Calculated band gaps of 16 crystals that contain aluminium are given below. Method: r2SCAN. Program: GPAW 26.7.0. Structures: relaxed with PBEsol prior to these calculations. Mean atomic masses are taken from the formulas, not from the calculations.

| crystal | structure | mean atomic mass (u) | band gap (eV) |
|---|---|---|---|
| AlGa5Bi6 | P3m1 | 135.8 | 0.00 |
| AlSb | wurtzite | 74.4 | 1.42 |
| YAlSe3 | R-3c | 70.6 | 1.08 |
| TaAl3 | I4/mmm | 65.5 | 0.00 |
| AlCoNiRu | F-43m | 61.4 | 0.00 |
| Al5InAs6 | P3m1 | 58.3 | 1.33 |
| Al2CuAg | Heusler | 56.3 | 0.00 |
| Al3Ag | I4/mmm | 47.2 | 0.00 |
| Al2Ga4AsP5 | Cm | 46.9 | 1.78 |
| TaAlGe2O6 | Fm-3m | 44.9 | 2.39 |
| AlFe2Si | Heusler | 41.7 | 0.00 |
| Al2AsP | P3m1 | 40.0 | 2.06 |
| Mg2TaAlO6 | Fm-3m | 35.3 | 2.49 |
| ScAlO3 | R3 | 24.0 | 5.11 |
| Al6GaBN8 | Pm | 22.2 | 4.42 |
| AlNO4 | P2_1 | 17.5 | 6.28 |

In most cases, the higher the mean atomic mass, the smaller the band gap. Against the tendency: mean atomic mass 74.4 u for AlSb and 47.2 u for Al3Ag, band gap 1.42 eV and 0.00 eV. The band gap of AlSb is thus larger despite its higher mean atomic mass.

Likewise, Al5InAs6 has a higher mean atomic mass than AlFe2Si (58.3 u against 41.7 u) and still a larger band gap (1.33 eV against 0.00 eV). Crystals that contain oxygen (4 of them) average 4.07 eV in band gap. The remaining crystals average 1.01 eV.